This table covers 13 point defects in crystals that contain silicon. The columns give substitution energy and maximum gap near the Fermi level, calculated with PBEsol in Quantum ESPRESSO 7.5.

\begin{tabular}{lrrrr}
\hline
crystal & crystal structure & defect & substitution energy (eV) & max. gap near the Fermi level (eV) \\
\hline
SiO2 & P1 & Al-doped, cell of 24 atoms & 2.744 & 5.54 \\
NaCaSiHO4 & P2\_1 & Li-doped, cell of 32 atoms & -0.253 & 4.67 \\
Si3GeO8 & P2/m & Al-doped, cell of 48 atoms & 0.951 & 3.81 \\
ZrHfSiGeO8 & I-4 & Ta-doped, cell of 48 atoms & 3.538 & 3.75 \\
SiGe2SnO8 & C2 & Ga-doped, cell of 24 atoms & 2.165 & 2.36 \\
Mg2SiSnN4 & I-4 & In-doped, +3\% biaxial strain in the (001) plane, cell of 32 atoms & 5.542 & 1.74 \\
Si2Ge3SnN8 & Pm & Sb-doped, cell of 28 atoms & 5.008 & 1.44 \\
SiC & zinc blende & P-doped, cell of 54 atoms & 2.007 & 1.13 \\
Si5SnC6 & Pm & P-doped, cell of 24 atoms & 1.577 & 0.70 \\
SiSn3S8 & – & Sb-doped, sheet, cell of 24 atoms & 0.930 & 0.66 \\
TiSiC2 & P3m1 & In-doped, cell of 36 atoms & 3.303 & 0.37 \\
SiGe & zinc blende & Sb-doped, cell of 32 atoms & 1.037 & 0.37 \\
Si3Ge5 & R3m & B-doped, cell of 32 atoms & 0.926 & 0.33 \\
\hline
\end{tabular}

The maximum gap near the Fermi level and the substitution energy show no clear relation in this table. Conditions: neutral defects, with atoms exchanged with the pure elements.